# On the outward shift of the neighbours and maximum shift of a host atom of point defects in crystals that contain gallium

The table below lists the outward shift of the neighbours and maximum shift of a host atom of 15 point defects in crystals that contain gallium, all calculated at the PBEsol level with GPAW.

| crystal | crystal structure | defect | mean outward shift of neighbours (Å) | max. shift of a host atom (Å) |
|---|---|---|---|---|
| Al5Ga2As7 | C2 | Ga-on-Al antisite (site 3 of 3), cell of 28 atoms | 0.006 | 0.01 |
| LiGa2Ir | Heusler | Ga-on-Ir antisite, cell of 32 atoms | 0.077 | 0.08 |
| GaTe | – | Ga-on-Te antisite, sheet, cell of 36 atoms | 0.057 | 0.09 |
| GaInAs2 | P-4m2 | In-on-Ga antisite, cell of 32 atoms | 0.128 | 0.13 |
| GaAlAs2 | Cm | As-on-Al antisite (site 1 of 2), −0.8% biaxial strain in the (100) plane, cell of 32 atoms | 0.110 | 0.13 |
| AlGa2As3 | Imm2 | As-on-Ga antisite, −1% biaxial strain in the (001) plane, cell of 30 atoms | 0.123 | 0.14 |
| GaSb | zinc blende | Ga-on-Sb antisite, cell of 32 atoms | −0.177 | 0.18 |
| GaCuSeS | I2_12_12_1 | Ga-on-S antisite, cell of 32 atoms | 0.139 | 0.41 |
| AlGa6SbAs6 | Cm | Sb-on-Ga antisite (site 3 of 6), cell of 28 atoms | 0.247 | 0.47 |
| Ga6SbAs5 | P31m | As vacancy (site 1 of 2), cell of 35 atoms | −0.248 | 0.48 |
| AlGa4As5 | Imm2 | As vacancy (next to 1 Al and 3 Ga), cell of 29 atoms | −0.259 | 0.58 |
| AlGaS3 | C2/m | Al-on-S antisite (next to 1 Al and 3 Ga), cell of 30 atoms | 0.137 | 0.63 |
| Zn2GaCuS4 | I-42m | S vacancy, cell of 31 atoms | −0.082 | 0.63 |
| BaGa4Se7 | Pc | Se vacancy (site 4 of 7), cell of 23 atoms | −0.228 | 0.65 |
| Ga2Se3 | Cc | Ga vacancy (site 1 of 2), cell of 29 atoms | 0.021 | 0.75 |

Within this table, the outward shift of the neighbours and the maximum shift of a host atom show no clear relation to one another. The outward shift of the neighbours is largest for the Sb-on-Ga antisite in AlGa6SbAs6, with 0.247 Å, and smallest for the As vacancy in AlGa4As5, with −0.259 Å.